### Computed refractive index, transverse speed of sound and Young's modulus for a set of crystals of space group Pm-3m

For 15 crystals of space group Pm-3m, the refractive index, transverse speed of sound and Young's modulus listed here were obtained from calculations with PBE, carried out in VASP.

| crystal | long-wavelength refractive index | transverse speed of sound (km/s) | Young's modulus (GPa) |
|---|---|---|---|
| ScAl3N4 | 2.575 | 6.747 | 433.8 |
| MgZn3O4 | 2.217 | 3.558 | 193.4 |
| Yb4SO3 | 2.116 | 2.630 | 167.5 |
| Ca4SO3 | 2.074 | 4.479 | 144.2 |
| Yb4S3O | 2.249 | 2.483 | 120.9 |
| Mg4Se3S | 2.499 | 3.406 | 107.2 |
| Ca4S3O | 2.207 | 4.073 | 106.8 |
| Ca3PF3 | 1.876 | 3.803 | 81.6 |
| BaSr3F8 | 1.501 | 2.601 | 75.9 |
| Ba4Se3O | 2.279 | 2.176 | 58.2 |
| Ca3PI3 | 2.409 | 2.308 | 48.8 |
| Li4I3Cl | 1.950 | 1.896 | 32.8 |
| Na3LiBr4 | 1.713 | 1.962 | 30.4 |
| K3TlCl4 | 1.668 | 1.726 | 22.2 |
| K8Se3S | 1.804 | 2.019 | 22.2 |

As a rule, the Young's modulus and the transverse speed of sound rise together in this table, although individual crystals may depart from this. An exception is found in Yb4SO3 and Ca4S3O. The Young's modulus of Yb4SO3 is higher (167.5 GPa against 106.8 GPa), but its transverse speed of sound, at 2.630 km/s, is lower than that of Ca4S3O, at 4.073 km/s.